## Table of mean nearest-neighbour distances for crystals that contain carbon

The following 8 crystals that contain carbon are shown with mean nearest-neighbour distances. The calculations used r2SCAN and were run in the unnamed plane-wave code. The mean atomic mass was not calculated with the other values. It is taken from the formula.

\begin{tabular}{lrr}
\hline
crystal & mean nearest-neighbour distance (Å) & mean atomic mass (u) \\
\hline
ZnCN2 (I-42d) & 1.4118 & 26.35 \\
Zr3W3C5 (Cm) & 2.1197 & 80.48 \\
Si12SnC3 (I-4m2) & 2.0923 & 30.74 \\
MgC2 (P4\_2/mnm) & 1.5503 & 16.11 \\
ZrAl4C4 (P-3m1) & 2.0408 & 27.47 \\
NbC (zinc blende) & 2.0925 & 52.46 \\
Ca3VAs2C (P-6m2) & 2.5903 & 47.58 \\
RbTi2PC (P4mm) & 2.3614 & 44.84 \\
\hline
\end{tabular}

The mean nearest-neighbour distance and the mean atomic mass tend to go together. A larger mean nearest-neighbour distance usually comes with a higher mean atomic mass. Compare Ca3VAs2C and Zr3W3C5. The mean nearest-neighbour distance is larger for Ca3VAs2C (2.5903 Å) than for Zr3W3C5 (2.1197 Å). The mean atomic mass is lower for Ca3VAs2C (47.58 u) than for Zr3W3C5 (80.48 u).

For mean nearest-neighbour distance, Zr3W3C5 and NbC are close, at 2.1197 Å and 2.0925 Å. For mean atomic mass they are far apart, at 80.48 u and 52.46 u. The mean nearest-neighbour distance is largest for Ca3VAs2C (2.5903 Å) and smallest for ZnCN2 (1.4118 Å).